For 16 crystals that contain chromium, the net spin moments per atom were calculated with TPSS in VASP, and the results are collected in the following table. Relaxation of the crystal structures had been carried out with PBE before the present calculations were made. The mean atomic mass is included for comparison. It is obtained from the formula rather than from the calculations.

| crystal | net moment per atom (μB) | mean atomic mass (u) |
|---|---|---|
| ZrTiCr2N4 (P4/mmm) | 0.65 | 37.4 |
| Mn3CrO6 (R3) | 0.30 | 31.3 |
| ZrCrN2 (P4/mmm) | 0.73 | 42.8 |
| Y2VCrO6 (P4/mmm) | 0.48 | 37.7 |
| Hf4Cr2CN (P-3m1) | 0.60 | 105.5 |
| ZnCr2O4 (spinel) | 0.86 | 33.3 |
| NbCrO4 (I-4m2) | 0.50 | 34.8 |
| CrBiO3 (P4mm) | 0.60 | 61.8 |
| VCrS4 (I-4) | 0.50 | 38.5 |
| Cr2AsP (Pmn2_1) | 0.42 | 52.5 |
| TiCrPb2O6 (P4/mmm) | 0.20 | 61.0 |
| TiCrN2 (P4/mmm) | 0.62 | 32.0 |
| Cr3Fe3Pb2 (P-6m2) | 0.95 | 92.2 |
| CrS2 (I-42d) | 0.67 | 38.7 |
| Pr2VCrO6 (P4/mmm) | 0.90 | 48.1 |
| Ti4Cr2CN (P-3m1) | 0.54 | 40.2 |

Among the crystals listed, Cr3Fe3Pb2 has the largest net spin moment per atom, at 0.95 μB, whereas the smallest net spin moment per atom, 0.20 μB, belongs to TiCrPb2O6. The net spin moment per atom and the mean atomic mass do not appear to be related in any clear way for the crystals listed here.